**Results for crystals of space group P3m1: minimum direct gaps**

We calculated minimum direct gaps for 9 crystals of space group P3m1. The runs used G0W0@PBEsol in VASP 6.6.1. Results are in the table. All geometries come from a prior relaxation with PBEsol. Mean atomic mass is included for reference. It is derived from the formula alone.

```
crystal,minimum direct gap (eV),mean atomic mass (u)
Al4AsP3,2.8,34.47
ScInBN3,2.3,35.43
Ca2PCl,2.9,36.65
YScGaN3,2.6,40.93
ScGaInN3,2.6,45.25
Ca2AsCl,2.5,47.63
Ca2SbCl,2.0,59.34
CdZnS2,2.4,60.48
Ca2BiCl,1.5,81.15
```

The minimum direct gap ranges from 1.5 eV for Ca2BiCl to 2.9 eV for Ca2PCl. In most cases, a larger minimum direct gap goes with a lower mean atomic mass. ScGaInN3 and ScInBN3 do not fit. With 2.6 eV against 2.3 eV, ScGaInN3 has the larger minimum direct gap. Its mean atomic mass, 45.25 u, is nonetheless higher than that of ScInBN3, 35.43 u. The minimum direct gap decreases step by step down the group: Ca2PCl 2.9 eV, Ca2AsCl 2.5 eV, Ca2SbCl 2.0 eV, Ca2BiCl 1.5 eV.